**Minimum direct gap, effective hole mass and effective electron mass of crystals of three elements**

The table below lists the minimum direct gap, effective hole mass and effective electron mass of 7 crystals of three elements, calculated with PBE+D3(BJ) in PySCF 2.15.1. The mean atomic mass is not a calculated result. It follows directly from the formula.

```
crystal          minimum direct gap (eV)  hole mass (mₑ)  electron mass (mₑ)  mean atomic mass (u)
BiSb3S6 (R3m)                      0.305           0.290                0.20                    77
Sn4Se3S5 (P3m1)                    1.008           0.677                0.61                    73
LiHO (P4/nmm)                      4.421           1.777                0.66                     8
AlGa5N6 (P-6m2)                    1.772           1.697                0.21                    38
Sn4Se5S3 (Pm)                      0.782           0.699                0.29                    80
In6Se5S (Cm)                       0.332           0.116                0.07                    93
Bi3SbS6 (R-3m)                     0.370           0.309                0.19                    94
```

Where the minimum direct gap is larger, the effective hole mass is usually larger too. Not every pair follows this. For Sn4Se3S5 and Sn4Se5S3 the minimum direct gap is 1.008 eV and 0.782 eV, and the effective hole mass is 0.677 mₑ and 0.699 mₑ, so Sn4Se3S5 has the larger minimum direct gap but the smaller effective hole mass. Start with the extremes: the effective hole mass is largest for LiHO, at 1.777 mₑ, and smallest for In6Se5S, at 0.116 mₑ.